**Calculated minimum direct gaps of crystals that contain zinc**

Calculated with PBE in FLEUR MaX-R8.1, the minimum direct gaps of 13 crystals that contain zinc are set out below. Each structure had first been relaxed with PBEsol. Mean atomic masses are taken from the formulae and do not come from the calculations.

```
crystal        structure  mean atomic mass (u)  minimum direct gap (eV)
Mg3ZnF8             C2/m                  24.2                     5.85
Li2ZnO2            P-3m1                  22.3                     3.36
Zn2Al3InO8          R-3m                  32.5                     3.01
ZnHF        half-Heusler                  28.5                     2.12
MgZnO2             P-4m2                  30.4                     2.00
MgZnCdS3            P3m1                  49.7                     1.82
MgZn2O3           Cmc2_1                  33.8                     1.71
Zn4SeS3             P3m1                  54.6                     1.68
Mg2ZnCdTe4          P3m1                  92.1                     1.21
ZnIn2Se4             I-4                  87.3                     1.03
ZnCdTe2              R3m                 108.2                     0.83
ZnCdTeSe            P3m1                  96.1                     0.77
Zn3CdO4            P-43m                  46.6                     0.35
```

The values of minimum direct gap span the interval between Zn3CdO4, with 0.35 eV, and Mg3ZnF8, with 5.85 eV. The mean atomic masses and minimum direct gaps broadly run in opposite directions: crystals with a higher mean atomic mass mostly show a smaller minimum direct gap. Mg2ZnCdTe4 is an exception: its mean atomic mass is higher than that of Zn3CdO4 (92.1 u against 46.6 u), yet its minimum direct gap is larger (1.21 eV against 0.35 eV). The mean minimum direct gap is 1.00 eV for the 5 crystals that contain cadmium and 2.59 eV for the remainder.